The Young's modulus and maximum zone-centre phonon frequency without LO shift given below for 14 crystals that contain ruthenium were obtained from PET-OMat-S calculations performed with UPET.

| crystal | Young's modulus (GPa) | max. phonon at Γ, no LO shift (cm⁻¹) |
|---|---|---|
| Al6CoNiRu (Imm2) | 106 | 335.73 |
| PdRuSi2 (P4/mmm) | 110 | 375.66 |
| Ta2NiRuSi2 (R-3m) | 137 | 272.68 |
| NiCu2Ru (Cm) | 159 | 270.65 |
| ScFe2RuO6 (R3) | 172 | 598.71 |
| Ru3OsSb8 (C2/m) | 177 | 230.91 |
| Ru3Mo3SiGe2 (P-6) | 211 | 399.85 |
| Al3Ni2Ru (P4/mmm) | 229 | 369.32 |
| NbIrRu2O8 (Cmm2) | 235 | 732.12 |
| CoNi2Ru (R-3m) | 268 | 266.47 |
| NiRu2 (P-62m) | 305 | 260.55 |
| TaRuN (P4/nmm) | 407 | 577.87 |
| CoIr2Ru2 (R3m) | 438 | 246.00 |
| RuMo5N6 (P-3m1) | 455 | 533.83 |

The maximum zone-centre phonon frequency without LO shift and the Young's modulus do not appear to be correlated in any obvious way for these crystals. A mean maximum zone-centre phonon frequency without LO shift of 295.90 cm⁻¹ is found for the 6 crystals that contain nickel, and a mean of 461.87 cm⁻¹ for all others.